The table lists the surface energy, work function and mean nearest-neighbour distance of 10 films with (111) faces. All values come from calculations with PBEsol in the unnamed plane-wave code.

| crystal | crystal structure | film | surface energy (J/m²) | work function (eV) | mean nearest-neighbour distance (Å) |
|---|---|---|---|---|---|
| VIr3(111) | Cu3Au type | 6.6 Å | 2.9 | 5.406 | 2.6069 |
| Ni(111) | fcc | 10.0 Å | 2.3 | 5.232 | 2.4312 |
| TaCo3(111) | Cu3Au type | 6.2 Å | 3.1 | 5.064 | 2.4877 |
| CoSi2(111) | fluorite | 12.3 Å | 1.7 | 5.051 | 2.2810 |
| Rb2OsBr6(111) | Fm-3m | 17.9 Å | 0.1 | 5.027 | 2.7251 |
| HfRh3(111) | Cu3Au type | 6.7 Å | 2.5 | 4.785 | 2.6990 |
| IrSn2(111) | fluorite | 11.0 Å | 0.9 | 4.474 | 2.7316 |
| W(111) | bcc | 6.4 Å | 4.0 | 4.166 | 2.6177 |
| YSn3(111) | Cu3Au type | 10.7 Å | 0.5 | 3.915 | 3.1426 |
| Th3Y(111) | Cu3Au type | 5.7 Å | 1.1 | 3.599 | 3.3468 |

At 5.406 eV, the work function of VIr3(111) is the largest in the table. The smallest work function belongs to Th3Y(111), with 3.599 eV. A larger work function generally goes along with a smaller mean nearest-neighbour distance in this table, although the trend is not strict. Compared with CoSi2(111), VIr3(111) has a larger work function (5.406 eV against 5.051 eV) and still a mean nearest-neighbour distance that is larger (2.6069 Å against 2.2810 Å). Likewise, Rb2OsBr6(111) has a larger work function than W(111) (5.027 eV against 4.166 eV) and still a larger mean nearest-neighbour distance (2.7251 Å against 2.6177 Å).